**Computed maximum atomic spin moment and degree of spin polarisation near the Fermi level across crystals of the Cu3Au type**

Calculations with PBEsol in SIESTA gave the maximum atomic spin moment and degree of spin polarisation near the Fermi level shown here. The set covers 7 crystals of the Cu3Au type. Geometry relaxation was done separately, using PBE. Mean atomic mass comes from the formula, not from the calculations.

| crystal | mean atomic mass (u) | max. spin moment of an atom (μB) | degree of spin polarisation (%) |
|---|---|---|---|
| MnPt3 | 160.0 | 3.890 | 21.8 |
| VPt3 | 159.0 | 1.445 | 74.8 |
| VAg3 | 93.6 | 2.985 | 39.7 |
| MnPd3 | 93.5 | 4.108 | 14.4 |
| Ni3Pt | 92.8 | 0.695 | 69.9 |
| Fe3Pt | 90.7 | 2.744 | 66.2 |
| FeNi3 | 58.0 | 2.848 | 59.2 |

The degree of spin polarisation near the Fermi level is highest for VPt3 and lowest for MnPd3. The two values are 74.8 % and 14.4 %. A higher degree of spin polarisation near the Fermi level usually goes with a smaller maximum atomic spin moment in this table.

VPt3 goes against this. Its degree of spin polarisation near the Fermi level is higher than that of Ni3Pt (74.8 % against 69.9 %). Yet its maximum atomic spin moment is larger (1.445 μB against 0.695 μB). Split the table by whether the crystals contain platinum. The 4 that do have a mean degree of spin polarisation near the Fermi level of 58.2 %. The others have 37.8 %.